Table of band gaps: crystals that contain caesium

The table lists band gaps for 7 crystals that contain caesium, calculated with LDA in FLEUR MaX-R8.1. The structures used here were relaxed with PBE in advance. Unlike the other columns, mean atomic mass is taken from the formula rather than calculated.

```
crystal    structure  mean atomic mass (u)  band gap (eV)
CsNaAu2       P4/mmm                137.46            0.0
Cs2AlCuI6      Fm-3m                111.77            0.0
CsAu3SbCl       P3m1                146.84            0.7
CsAu3O2        P-3m1                125.97            1.8
CsZr2BiO6     P4/mmm                 62.03            1.9
CsKCl2        P4/mmm                 60.73            4.2
CsKF2         P4/mmm                 52.50            4.6
```

A higher mean atomic mass tends to go with a smaller band gap. Compare CsAu3SbCl with Cs2AlCuI6. With 146.84 u, CsAu3SbCl has the higher mean atomic mass (against 111.77 u), yet its band gap of 0.7 eV is larger than the 0.0 eV of Cs2AlCuI6. The 3 entries that contain gold average 0.8 eV in band gap, against 2.7 eV for all other entries.

Calculations of this kind leave open whether all these crystals can be made. Some of them exist only on paper.